# Results for crystals of three elements, transverse speed of sound, Poisson's ratio and mean nearest-neighbour distance

The table lists transverse speed of sound, Poisson's ratio and mean nearest-neighbour distance for 9 crystals of three elements, all calculated with MACE-MPA-0 in MACE.

```
crystal   structure  transverse speed of sound (km/s)  Poisson's ratio  mean nearest-neighbour distance (Å)
CrWN         P4/nmm                             2.405            0.359                                 2.00
GaIn2N3          Cm                             3.082            0.286                                 2.06
NbMnC2     P6_3/mmc                             3.976            0.329                                 2.10
Ni4P3S5          R3                             3.602            0.259                                 2.19
Sc3AlN4       Pm-3m                             6.186            0.204                                 2.22
Ga5AsP4        Imm2                             3.152            0.274                                 2.39
HfTa3Si4         Pm                             2.942            0.278                                 2.51
Mn2Ni9Pt     P4/mmm                             3.110            0.289                                 2.53
TaNbSi4          P2                             4.508            0.243                                 2.59
```

Range of Poisson's ratio: from 0.204 for Sc3AlN4 up to 0.359 for CrWN. On the whole, transverse speed of sound and Poisson's ratio move in opposite directions. Where the transverse speed of sound is higher, the Poisson's ratio is mostly lower. Compared with HfTa3Si4, NbMnC2 has a higher transverse speed of sound, 3.976 km/s against 2.942 km/s, and nevertheless a higher Poisson's ratio, 0.329 against 0.278.